Using VASP, the band gaps of the 11 crystals that contain tungsten collected in this table were computed with HSE06. The geometries used here come from an earlier relaxation with rVV10. As for the mean atomic mass, it is fixed by the formula and does not depend on the calculations.

```
crystal	band gap (eV)	mean atomic mass (u)
W3MoSe8 (P-6m2)	1.415	106.6
WTe2 (Pa-3)	0.000	146.3
WTe2 (CdI2 type)	0.000	146.3
WMoO6 (Pm)	2.609	47.0
W3MoO8 (P-6m2)	0.792	64.6
WS2 (P6_3/mmc)	1.576	82.7
WTeS (P3m1)	0.000	114.5
WO2 (P6_3/mmc)	1.503	71.9
W4TeS7 (P3m1)	0.620	90.6
WSe2 (P6_3/mmc)	1.488	113.9
W3MoS8 (P-6m2)	1.303	75.3
```

Each step down the group in W3MoO8 0.792 eV, W3MoS8 1.303 eV, W3MoSe8 1.415 eV is accompanied by an increase in the band gap. There is a general tendency for the mean atomic mass to be lower where the band gap is larger. An exception is WS2: its band gap (1.576 eV) is larger than that of W3MoO8 (0.792 eV), yet its mean atomic mass, 82.7 u, is higher than that of W3MoO8 (64.6 u). The 4 crystals that contain tellurium have a mean band gap of 0.155 eV, compared with 1.527 eV for the rest. Close agreement in band gap between WO2 (1.503 eV) and WSe2 (1.488 eV) is not matched by their mean atomic mass, which is 71.9 u and 113.9 u.